## A table of defect formation energy and maximum shift of a host atom for point defects in crystals that contain lithium

Using VASP 6.6.1 at the r2SCAN level, the defect formation energy and maximum shift of a host atom were worked out for 9 point defects in crystals that contain lithium, as the table shows.

| crystal | crystal structure | defect | defect formation energy (eV) | max. shift of a host atom (Å) |
|---|---|---|---|---|
| LiMn2InTe4 | I-42m | In-on-Mn antisite, cell of 32 atoms | 1.02 | 0.17 |
| LiC | Immm | Li interstitial, cell of 33 atoms | 0.54 | 0.18 |
| LiPd2Ge | Heusler | Ge vacancy, cell of 31 atoms | 2.05 | 0.05 |
| LiBr | wurtzite | Br interstitial, cell of 37 atoms | 5.14 | 1.36 |
| LiGaSiO4 | C2/m | H interstitial, cell of 29 atoms | 2.99 | 0.47 |
| Li3Sb | Cu3Au type | Li vacancy (site 2 of 2), cell of 31 atoms | 0.95 | 0.20 |
| BaLiF3 | cubic perovskite | Li interstitial, cell of 41 atoms | 3.94 | 0.58 |
| Li2AgSn | Heusler | Ag-on-Sn antisite, cell of 32 atoms | 0.38 | 0.04 |
| Li2CdAu | Heusler | Cd-on-Au antisite, cell of 32 atoms | 0.90 | 0.07 |

At one end of the range was the Br interstitial in LiBr, with a maximum shift of a host atom of 1.36 Å. At the other was the Ag-on-Sn antisite in Li2AgSn, with 0.04 Å. Broadly, the crystals with the larger maximum shifts of a host atom were also those with the higher defect formation energies. One exception was the Li interstitial in LiC compared with the Ge vacancy in LiPd2Ge. Its maximum shift of a host atom was larger, at 0.18 Å versus 0.05 Å, but its defect formation energy, at 0.54 eV, was lower than the 2.05 eV of the Ge vacancy in LiPd2Ge.

The defects were neutral, and their energies referred to atoms exchanged with the pure elements.